## Fermi velocity and density of states near the Fermi level for a set of crystals of two elements

The table below lists the calculated Fermi velocity and density of states near the Fermi level of 16 crystals of two elements, obtained with WC in FLEUR MaX-R8.1. Before these calculations, all structures were relaxed with a different method, r2SCAN. Keep in mind that the mean atomic mass follows from the formula alone.

```json
[
  {"crystal": "PtIr", "structure": "R-3m", "mean Fermi velocity (×10⁵ m/s)": 4.8, "mean atomic mass (u)": 194, "DOS within 0.2 eV of the Fermi level (states/eV per atom)": 1.3},
  {"crystal": "AuSn", "structure": "P4/mmm", "mean Fermi velocity (×10⁵ m/s)": 11.8, "mean atomic mass (u)": 158, "DOS within 0.2 eV of the Fermi level (states/eV per atom)": 0.4},
  {"crystal": "VW3", "structure": "Cmmm", "mean Fermi velocity (×10⁵ m/s)": 6.1, "mean atomic mass (u)": 151, "DOS within 0.2 eV of the Fermi level (states/eV per atom)": 0.5},
  {"crystal": "PtRu", "structure": "P4/mmm", "mean Fermi velocity (×10⁵ m/s)": 4.7, "mean atomic mass (u)": 148, "DOS within 0.2 eV of the Fermi level (states/eV per atom)": 1.4},
  {"crystal": "IrMo", "structure": "CsCl type", "mean Fermi velocity (×10⁵ m/s)": 3.9, "mean atomic mass (u)": 144, "DOS within 0.2 eV of the Fermi level (states/eV per atom)": 1.9},
  {"crystal": "LaTe", "structure": "rock salt", "mean Fermi velocity (×10⁵ m/s)": 6.1, "mean atomic mass (u)": 133, "DOS within 0.2 eV of the Fermi level (states/eV per atom)": 0.7},
  {"crystal": "NiIr", "structure": "Cmmm", "mean Fermi velocity (×10⁵ m/s)": 3.0, "mean atomic mass (u)": 125, "DOS within 0.2 eV of the Fermi level (states/eV per atom)": 1.8},
  {"crystal": "CaHg", "structure": "CsCl type", "mean Fermi velocity (×10⁵ m/s)": 7.4, "mean atomic mass (u)": 120, "DOS within 0.2 eV of the Fermi level (states/eV per atom)": 0.6},
  {"crystal": "GaTe", "structure": "rock salt", "mean Fermi velocity (×10⁵ m/s)": 11.5, "mean atomic mass (u)": 99, "DOS within 0.2 eV of the Fermi level (states/eV per atom)": 0.4},
  {"crystal": "LuGa3", "structure": "Cu3Au type", "mean Fermi velocity (×10⁵ m/s)": 8.0, "mean atomic mass (u)": 96, "DOS within 0.2 eV of the Fermi level (states/eV per atom)": 0.4},
  {"crystal": "NiRh2", "structure": "Immm", "mean Fermi velocity (×10⁵ m/s)": 2.7, "mean atomic mass (u)": 88, "DOS within 0.2 eV of the Fermi level (states/eV per atom)": 1.7},
  {"crystal": "ZrCo", "structure": "CsCl type", "mean Fermi velocity (×10⁵ m/s)": 3.6, "mean atomic mass (u)": 75, "DOS within 0.2 eV of the Fermi level (states/eV per atom)": 1.0},
  {"crystal": "IrO2", "structure": "fluorite", "mean Fermi velocity (×10⁵ m/s)": 4.6, "mean atomic mass (u)": 75, "DOS within 0.2 eV of the Fermi level (states/eV per atom)": 0.5},
  {"crystal": "NiCu3", "structure": "Cmmm", "mean Fermi velocity (×10⁵ m/s)": 5.4, "mean atomic mass (u)": 62, "DOS within 0.2 eV of the Fermi level (states/eV per atom)": 0.5},
  {"crystal": "Si3Sn", "structure": "Fm-3m", "mean Fermi velocity (×10⁵ m/s)": 12.7, "mean atomic mass (u)": 51, "DOS within 0.2 eV of the Fermi level (states/eV per atom)": 0.5},
  {"crystal": "TiS", "structure": "NiAs type", "mean Fermi velocity (×10⁵ m/s)": 2.7, "mean atomic mass (u)": 40, "DOS within 0.2 eV of the Fermi level (states/eV per atom)": 0.6}
]
```

- Averaged over the 3 crystals that contain nickel, the Fermi velocity comes to 3.7 ×10⁵ m/s, compared with 6.8 ×10⁵ m/s for the rest.
- Fermi velocity and density of states near the Fermi level tend to move in opposite directions here, a higher Fermi velocity mostly coming with a lower density of states near the Fermi level.
- Against the tendency, PtRu combines a higher Fermi velocity than TiS (4.7 ×10⁵ m/s against 2.7 ×10⁵ m/s) with a density of states near the Fermi level that is higher (1.4 states/eV per atom against 0.6 states/eV per atom).
- LaTe and IrO2 do not follow the tendency either. Here LaTe has the higher Fermi velocity, at 6.1 ×10⁵ m/s against 4.6 ×10⁵ m/s for IrO2, while its density of states near the Fermi level is higher, with 0.7 states/eV per atom against 0.5 states/eV per atom.